Crystals of two elements: volume per atom and Fermi velocity

The table lists volume per atom and Fermi velocity for 11 crystals of two elements. All values were calculated with LDA in SIESTA 5.4.2.

| crystal | volume per atom (Å³) | mean Fermi velocity (×10⁵ m/s) |
|---|---|---|
| NbS (P6_3/mmc) | 18.2 | 3.778 |
| ScS (rock salt) | 16.7 | 7.788 |
| ZrF2 (I4/mmm) | 12.0 | 2.943 |
| HfNb3 (P-6m2) | 18.3 | 3.891 |
| Cu2Pt (I4/mmm) | 12.2 | 8.182 |
| TaNb3 (Fm-3m) | 17.2 | 5.474 |
| Rh2Ir (Immm) | 13.4 | 5.160 |
| AlSb (NiAs type) | 22.9 | 7.315 |
| PdBi2 (I4/mmm) | 23.9 | 9.155 |
| NiSi2 (fluorite) | 12.9 | 6.770 |
| IrRu3 (Pmm2) | 13.3 | 6.070 |

At the top of the range is PdBi2, with the largest volume per atom: 23.9 Å³. At the bottom is ZrF2, with 12.0 Å³. Compare volume per atom with Fermi velocity. No clear pattern emerges in this table. A similar volume per atom does not mean a similar Fermi velocity. ZrF2 and Cu2Pt show this: 12.0 Å³ and 12.2 Å³, but 2.943 ×10⁵ m/s and 8.182 ×10⁵ m/s.